Each row gives one of 11 cobalt-doped crystals, with the density of states near the Fermi level, distance to the site's neighbours and change in volume per atom calculated with PBE in VASP 6.6.1.

```
crystal     crystal structure                      defect  DOS within 0.4 eV of the Fermi level (states/eV per atom)  mean distance to neighbours (Å)  change in volume (%)
Ru                        hcp  Co-doped, cell of 36 atoms                                                      0.847                            2.672                  −0.6
YNi2              cubic Laves  Co-doped, cell of 24 atoms                                                      0.768                            2.527                  −0.2
Ni5Te8                  P-3m1  Co-doped, cell of 26 atoms                                                      0.597                            2.622                   0.4
GaCuTe2                  R-3m  Co-doped, cell of 28 atoms                                                      0.521                            2.620                  −0.1
CuS2                     Pa-3  Co-doped, cell of 24 atoms                                                      0.485                            2.302                  −1.9
LaAl2Ru2B              P4/mmm  Co-doped, cell of 24 atoms                                                      0.442                            2.046                  −1.1
BaYCu2O5               P4/mmm  Co-doped, cell of 36 atoms                                                      0.432                            1.866                   0.1
MnB2                   P6/mmm  Co-doped, cell of 24 atoms                                                      0.427                            2.250                  −0.5
Ir2P             antifluorite  Co-doped, cell of 24 atoms                                                      0.373                            2.377                  −1.1
PtSi                     Pnma  Co-doped, cell of 32 atoms                                                      0.269                            2.599                  −1.5
Lu2AgIrBi2                R3m  Co-doped, cell of 24 atoms                                                      0.170                            2.800                  −1.3
```

No clear link between the density of states near the Fermi level and the distance to the site's neighbours appears in these data. At 2.800 Å, the distance to the site's neighbours of Co-doped Lu2AgIrBi2 is the largest in the table. That of Co-doped BaYCu2O5, at 1.866 Å, is the smallest.